On the net spin moment per atom and work function of films that contain oxygen

This section records the net spin moment per atom and work function calculated for 11 films that contain oxygen. All values came from r2SCAN calculations carried out in the unnamed code. Relaxation of the crystal structures had been carried out beforehand with PBE.

| crystal | crystal structure | film | net moment per atom (μB) | work function (eV) |
|---|---|---|---|---|
| Na2CoRuO4(010) | C2/m | 7.6 Å | 0.61 | 3.3 |
| SrRuO3(001) | Pnma | 11.2 Å | 0.40 | 4.3 |
| Li2CrO3(010) | Cc | 12.7 Å | 0.33 | 5.3 |
| SrEuO2(110) | P4/mmm | 5.1 Å | 1.75 | 2.1 |
| LiLaVO4(100) | P4/nmm | 3.8 Å | 0.14 | 2.7 |
| Mg3Zn4Cu2O9(010) | – | 15 Å, Cu at the surface | 0.11 | 5.6 |
| VO2(100) | C2/m | 17.2 Å | 0.33 | 4.9 |
| TiVO4(100) | Pmn2_1 | 8.7 Å | 0.17 | 4.7 |
| TiRuO4(010) | Cmmm | 6.7 Å | 0.33 | 5.8 |
| FeCuSeO(11-20) | P3m1 | 7.0 Å | 1.00 | 5.4 |
| TiTaO4(110) | I4_1md | 7.1 Å | 0.05 | 4.5 |

The work function and the net spin moment per atom did not appear to be related in any clear way for these crystals. Of the crystals in the table, SrEuO2(110) had the largest net spin moment per atom, at 1.75 μB, and TiTaO4(110) the smallest, at 0.05 μB.